## Distance to the site's neighbours, change in volume per atom and maximum gap near the Fermi level for a set of point defects in crystals that contain sulfur

The table below lists the calculated distance to the site's neighbours, change in volume per atom and maximum gap near the Fermi level of 18 point defects in crystals that contain sulfur. All values were obtained with rVV10 in the unnamed plane-wave code.

| crystal | crystal structure | defect | mean distance to neighbours (Å) | change in volume (%) | max. gap near the Fermi level (eV) |
|---|---|---|---|---|---|
| ZrS3 | P2_1/m | N-doped, +2% biaxial strain in the (001) plane, cell of 32 atoms | 1.695 | -0.570 | 0.580 |
| MoS2 | P6_3/mmc | C-doped, cell of 24 atoms | 2.040 | -0.576 | 0.243 |
| Sb2S3 | Pnma | Pt-doped, cell of 40 atoms | 2.345 | -1.334 | 0.843 |
| PdGeS3 | C2/m | 16.7% Pt | 2.366 | 0.231 | 0.983 |
| SiS2 | CdI2 type | 2.08% Se | 2.464 | 0.449 | 1.232 |
| WMoSe2S2 | Pm | 25% Re | 2.487 | -0.314 | 0.527 |
| GeS2 | P4_2/nmc | Pb-doped, cell of 54 atoms | 2.543 | 1.305 | 0.502 |
| W3MoS8 | P-6m2 | As-doped, cell of 36 atoms | 2.575 | 0.338 | 0.371 |
| Mo4Te5S3 | Cm | 16.7% As | 2.582 | -0.142 | 0.261 |
| Bi2S2O | P4/nmm | 12.5% P | 2.621 | 0.388 | 0.683 |
| PtSnS4 | P-3m1 | Sb-doped, cell of 24 atoms | 2.645 | 2.511 | 0.583 |
| ZrS2 | CdI2 type | Cd-doped, cell of 27 atoms | 2.727 | -2.064 | 0.858 |
| BiS2 | C2/m | Sb-doped, cell of 36 atoms | 2.764 | -0.117 | 0.964 |
| HfSnSe2S2 | P3m1 | As-doped, cell of 24 atoms | 2.767 | 0.003 | 0.373 |
| As2S3 | P2_1/c | 4.17% Br | 2.821 | -0.150 | 1.078 |
| GeS | P2_1/m | 4.17% Pb | 2.848 | 1.353 | 0.716 |
| InSbS | C2/m | Te-doped, cell of 36 atoms | 2.917 | 1.730 | 0.680 |
| Ge2Sn2Se3S | Pm | 12.5% Tl | 3.098 | -0.301 | 0.556 |

The maximum gap near the Fermi level ranges from 0.243 eV for C-doped MoS2 to 1.232 eV for SiS2 with 2.08% Se. For these crystals, knowing the distance to the site's neighbours says little about the maximum gap near the Fermi level. Sb-doped BiS2 and As-doped HfSnSe2S2 have nearly the same distance to the site's neighbours (2.764 Å and 2.767 Å), but their maximum gap near the Fermi level differs clearly: 0.964 eV against 0.373 eV. The 4 crystals that contain molybdenum have a mean maximum gap near the Fermi level of 0.351 eV, the others one of 0.759 eV.